This page collects the maximum atomic spin moment and density of states near the Fermi level of 11 point defects in crystals that contain manganese, as calculated with PBEsol in SIESTA. Structures were not relaxed in these runs but taken from a prior relaxation with r2SCAN.

```
crystal      crystal structure                                     defect  max. spin moment of an atom (μB)  DOS within 0.4 eV of the Fermi level (states/eV per atom)
CaMn2Si4O12                 C2  O vacancy (site 3 of 6), cell of 37 atoms                              4.11                                                      0.098
MnAl                    P4/mmm                 Co-doped, cell of 32 atoms                              2.58                                                      0.631
MnNi3               Cu3Au type                 Mo-doped, cell of 32 atoms                              3.17                                                      1.065
MnGaGe                  P4/nmm                 Al-doped, cell of 24 atoms                              2.24                                                      0.536
Mn3N2                   I4/mmm                 Zn-doped, cell of 40 atoms                              3.18                                                      0.480
Mn2ZnO6                  P-31m                O vacancy, cell of 26 atoms                              2.36                                                      0.386
MnFe2O4                 spinel                 Pt-doped, cell of 28 atoms                              4.49                                                      0.868
MnFeNi3Pd3                Pmmm                                   16.7% Li                              3.70                                                      0.688
MnPt7                    Fm-3m           O interstitial, cell of 33 atoms                              3.98                                                      1.047
MgMnMo2N4                P-3m1                                      25% C                              2.61                                                      0.331
Mn2Fe3Ni7                 Fmmm                                   14.3% Ag                              3.29                                                      0.899
```

Set against each other, the density of states near the Fermi level and the maximum atomic spin moment of these crystals show no clear connection. Mo-doped MnNi3 has the highest density of states near the Fermi level in the table, at 1.065 states/eV per atom, while the O vacancy in CaMn2Si4O12 has the lowest density of states near the Fermi level, at 0.098 states/eV per atom.